# Films that contain oxygen: ionisation energy, band gap and electron affinity

The following table gathers 9 films that contain oxygen, together with their ionisation energy, band gap and electron affinity as calculated at the PBEsol0 level in the unnamed plane-wave code. All calculations start from structures that were relaxed with PBE in a previous step.

```
crystal         crystal structure    film  ionisation energy (eV)  band gap (eV)  electron affinity (eV)
Sn3PbO8(010)                 Cmmm   6.9 Å                     9.2            2.3                   6.918
ZrSO(100)                  P4/nmm   3.6 Å                     7.5            3.7                   3.745
Rh2O3(0001)                  R-3c  18.7 Å                     6.3            2.6                   3.617
ScAl2InO6(001)             P2_1/c   5.1 Å                     8.0            4.4                   3.583
HfTiO4(001)                  P2/c   7.6 Å                     8.0            4.8                   3.193
Ba2ZnMoO6(110)              Fm-3m  11.6 Å                     6.8            3.9                   2.911
In2MoO6(001)             P4_2/mnm  19.3 Å                     5.9            3.1                   2.802
Mg2ZnO3(010)                 Immm   8.6 Å                     6.4            4.7                   1.760
La2O3(0001)                 P-3m1  18.6 Å                     6.9            6.1                   0.809
```

Of all the crystals here, Sn3PbO8(010) has the largest electron affinity (6.918 eV), while La2O3(0001) has the smallest (0.809 eV). If you plot the band gap against the electron affinity, most points follow a falling trend, so a larger electron affinity usually means a smaller band gap.

Not every pair follows the trend. Compare ScAl2InO6(001) and In2MoO6(001): the electron affinity is 3.583 eV for ScAl2InO6(001) and 2.802 eV for In2MoO6(001), while the band gap is 4.4 eV and 3.1 eV, so here the band gap is larger for the crystal whose electron affinity is larger. Compare Rh2O3(0001) and ScAl2InO6(001): their electron affinity is almost the same (3.617 eV and 3.583 eV), but their band gap clearly differs, 2.6 eV against 4.4 eV.